Table of formation energy and band gap for crystals of space group P4/nmm

We computed the formation energy and band gap of 7 crystals of space group P4/nmm at the rVV10 level in the unnamed code, and the table gathers the values.

```
crystal,formation energy (eV/atom),band gap (eV)
SnPbF4,-2.4531,3.31
SnPbCl4,-1.2026,1.79
SnPbBr4,-0.9868,1.07
CdPbPF,-0.8808,0.64
Cd2SeS,-0.5554,0.00
AgPbSBr,-0.2579,0.00
ZnHgSn2O4,-1.0312,0.00
```

Crystals with a higher formation energy tend to have a smaller band gap, though not necessarily without exceptions. CdPbPF and ZnHgSn2O4 run against this pattern. CdPbPF has the higher formation energy (-0.8808 eV/atom vs. -1.0312 eV/atom), and still its band gap, 0.64 eV, is larger than the 0.00 eV found for ZnHgSn2O4. Of the crystals listed, 4 contain tin. Their formation energy averages -1.4184 eV/atom, against -0.5647 eV/atom for the remaining ones. The formation energy grows steadily along SnPbF4 -2.4531 eV/atom, SnPbCl4 -1.2026 eV/atom, SnPbBr4 -0.9868 eV/atom, as one element is replaced by the next one down its group.